Table of band gap and formation energy for crystals that contain yttrium

Calculated values of the band gap and formation energy for 10 crystals that contain yttrium are collected in the table. The calculations used PBEsol in VASP 6.6.1. Unlike the other columns, the mean atomic mass is not calculated but taken from the formula.

```
crystal	band gap (eV)	mean atomic mass (u)	formation energy (eV/atom)
NaYAu5Ir5 (Cmm2)	0.0	171.49	0.041
NaYCu5Ir5 (Cmm2)	0.0	115.89	0.019
Y5Ru2 (C2/c)	0.0	92.38	-0.301
La3YN4 (Pm-3m)	0.0	70.21	-1.475
Y2Al3As2 (C2/m)	0.0	58.37	-0.690
Y4S3O3 (P2/m)	0.7	49.98	-2.676
YCl3 (P6_3/m)	4.0	48.81	-2.350
Y2ScGaN4 (P4mm)	0.3	43.56	-1.395
Y2Sc4GaInN8 (Pm)	0.6	40.89	-1.460
YAl7N8 (P4/mmm)	0.3	24.36	-1.274
```

NaYAu5Ir5 has the highest formation energy in the table, 0.041 eV/atom, and Y4S3O3 the lowest, -2.676 eV/atom. A larger band gap mostly goes with a lower formation energy in this table. Against this tendency, YAl7N8 has a larger band gap than La3YN4 (0.3 eV against 0.0 eV) and still a higher formation energy (-1.274 eV/atom against -1.475 eV/atom).